Results for crystals of space group F-43m: density and volume per atom

Calculations with PBE in the unnamed code give the density and volume per atom of 10 crystals of space group F-43m. The table collects the results. One column differs in kind. The mean atomic mass follows from the formula and is not a calculated result.

```
crystal  density (g/cm³)  mean atomic mass (u)  volume per atom (Å³)
Ti4Se                4.3                    54                 20.89
SiBr5                2.1                    71                 56.03
Ca3C5                1.9                    23                 19.68
Ge5As                3.6                    73                 34.06
ScGa5S               3.1                    61                 32.44
In5Sb                6.6                   116                 29.15
KZnWO4               3.5                    50                 23.71
AlAs4                4.6                    65                 23.61
In4Ru                7.1                   112                 26.21
BiH4                 7.9                    43                  8.97
```

The volume per atom and the mean atomic mass tend to rise together. Where the volume per atom is larger, the mean atomic mass is mostly higher too. SiBr5 is an exception. Its volume per atom is larger than that of In5Sb (56.03 Å³ against 29.15 Å³). Yet its mean atomic mass, 71 u, is lower than that of In5Sb, 116 u. ScGa5S and In4Ru also run against the tendency. With 32.44 Å³, the volume per atom of ScGa5S is larger than the 26.21 Å³ of In4Ru. The mean atomic mass of ScGa5S, at 61 u, is lower than that of In4Ru, at 112 u.